# Antimony-doped crystals that contain carbon: change in volume per atom and substitution energy

We calculated the change in volume per atom and substitution energy of 9 antimony-doped crystals that contain carbon with PET-OMat-S, using UPET 0.3.1. The results are listed below.

```
crystal,crystal structure,defect,change in volume (%),substitution energy (eV)
Si6Ge5C,Pmm2,"Sb-doped, cell of 24 atoms",3.55,0.0
Si3GeC2,P3m1,"Sb-doped, cell of 24 atoms",3.37,1.6
Si4GeC3,P-43m,"Sb-doped, cell of 32 atoms",2.57,2.4
NbMoCN,R3m,"Sb-doped, cell of 28 atoms",2.38,4.0
TiSi4C5,R3m,"Sb-doped, cell of 40 atoms",2.19,2.8
MgCN2,R-3m,"Sb-doped, cell of 64 atoms",2.04,4.6
Hf2MoSiC4,P3m1,"Sb-doped, cell of 32 atoms",0.65,3.8
SnC,P3m1,"Sb-doped, cell of 30 atoms",-0.13,0.9
SiPbC2,P-4m2,"Sb-doped, cell of 32 atoms",-0.79,-0.9
```

No clear trend links the substitution energy to the change in volume per atom across these crystals. Sb-doped MgCN2 has the highest substitution energy in the table, 4.6 eV, and Sb-doped SiPbC2 has the lowest substitution energy, -0.9 eV.